Calculations with r2SCAN+SOC in the unnamed code gave the band gap and lattice parameter a of 6 crystals of space group P3m1, which are collected in the table.

```
crystal,band gap (eV),a (Å)
TiMo3CN3,0.0,2.867
NbMo3CN3,0.0,2.891
ZrMo3CN3,0.0,2.925
GaAlP2,1.9,3.854
GaAlAs2,1.2,4.000
GaAlSb2,0.4,4.337
```

- Among these crystals the lattice parameter a is largest for GaAlSb2 (4.337 Å) and smallest for TiMo3CN3 (2.867 Å).
- A larger lattice parameter a mostly goes together with a larger band gap in this table.
- Compared with GaAlP2, GaAlSb2 has a larger lattice parameter a, 4.337 Å against 3.854 Å. Its band gap, however, is smaller: 0.4 eV against 1.9 eV.
- The series GaAlP2 3.854 Å, GaAlAs2 4.000 Å, GaAlSb2 4.337 Å replaces one element by the next heavier member of its group each time. The lattice parameter a increases at every step.